The table below lists the maximum zone-centre phonon frequency without LO shift and mean nearest-neighbour distance of 14 crystals of two elements. All values were calculated with PET-MAD-S 1.6 in UPET.

| crystal | structure | max. phonon at Γ, no LO shift (cm⁻¹) | mean nearest-neighbour distance (Å) |
|---|---|---|---|
| Li2O | Pn-3m | 770.19 | 1.79 |
| NiB | Cmcm | 731.66 | 1.93 |
| Au4C3 | R-3m | 493.07 | 2.10 |
| CuS | P4_2/mmc | 370.73 | 2.28 |
| NiSi | P2_13 | 383.63 | 2.32 |
| Si3As4 | P-43m | 433.97 | 2.40 |
| Li2Pt | P6/mmm | 499.26 | 2.49 |
| Cu2Au | cubic Laves | 347.64 | 2.56 |
| Al2Ru | Fddd | 465.70 | 2.57 |
| NbSi2 | I4/mmm | 338.71 | 2.66 |
| Li5Sn7 | I4mm | 389.61 | 2.80 |
| ScAl2 | cubic Laves | 465.63 | 2.82 |
| HgTe | wurtzite | 139.69 | 2.84 |
| Mg3In | Cu3Au type | 249.33 | 3.15 |

Crystals with a larger mean nearest-neighbour distance tended to have a lower maximum zone-centre phonon frequency without LO shift. Al2Ru and CuS went against this. With 2.57 Å, Al2Ru had a larger mean nearest-neighbour distance than CuS, which had 2.28 Å. Even so, the maximum zone-centre phonon frequency without LO shift of Al2Ru, 465.70 cm⁻¹, was higher than that of CuS, 370.73 cm⁻¹. For ScAl2 and HgTe, the mean nearest-neighbour distance was nearly equal, 2.82 Å against 2.84 Å, yet the maximum zone-centre phonon frequency without LO shift differed clearly, 465.63 cm⁻¹ against 139.69 cm⁻¹. At the top end, the maximum zone-centre phonon frequency without LO shift of Li2O was 770.19 cm⁻¹. At the bottom end was HgTe, with a maximum zone-centre phonon frequency without LO shift of 139.69 cm⁻¹. The 3 crystals that contain lithium had a mean maximum zone-centre phonon frequency without LO shift of 553.02 cm⁻¹, while the mean for the remaining crystals was 401.80 cm⁻¹.